**Defect formation energy, maximum shift of a host atom and outward shift of the neighbours of point defects in crystals that contain tungsten**

Calculations with MACE-MPA-0+D3(BJ), performed in MACE 0.3.16, provide the defect formation energy, maximum shift of a host atom and outward shift of the neighbours of the 8 point defects in crystals that contain tungsten gathered in the following table.

```
crystal,crystal structure,defect,defect formation energy (eV),max. shift of a host atom (Å),mean outward shift of neighbours (Å)
W2SeS3,Pmm2,"S-on-Se antisite, cell of 24 atoms",-0.62,0.048,-0.01
W2MoSe2S4,P3m1,"Mo-on-W antisite (site 1 of 2), cell of 36 atoms",-0.19,0.075,0.00
WMoSe4,P-6m2,"W-on-Mo antisite, cell of 24 atoms",0.25,0.132,0.00
WSe2,P6_3/mmc,"Se-on-W antisite, +1% biaxial strain in the (0001) plane, cell of 24 atoms",1.61,0.203,0.12
W4TeSe7,P3m1,"W vacancy (site 3 of 4), cell of 35 atoms",3.17,0.102,-0.10
WTeS,P-6m2,"Te-on-W antisite (next to 6 S), cell of 24 atoms",3.61,0.161,0.15
WS2,P6_3/mmc,"W vacancy, cell of 23 atoms",4.76,0.087,-0.09
WMoSeS3,P3m1,"Se-on-Mo antisite (next to 6 S), cell of 36 atoms",5.12,0.222,0.07
```

In terms of maximum shift of a host atom, the table spans from the S-on-Se antisite in W2SeS3, at 0.048 Å, up to the Se-on-Mo antisite in WMoSeS3, at 0.222 Å. In most cases, a crystal with a larger maximum shift of a host atom than another also has a larger outward shift of the neighbours. An example of an exception is provided by the W vacancy in W4TeSe7 and the S-on-Se antisite in W2SeS3. The maximum shift of a host atom is larger for the W vacancy in W4TeSe7 (0.102 Å) than for the S-on-Se antisite in W2SeS3 (0.048 Å), but the outward shift of the neighbours is smaller for the W vacancy in W4TeSe7, at -0.10 Å against -0.01 Å.

The defects considered here are neutral, and their energies refer to atoms exchanged with the pure elements.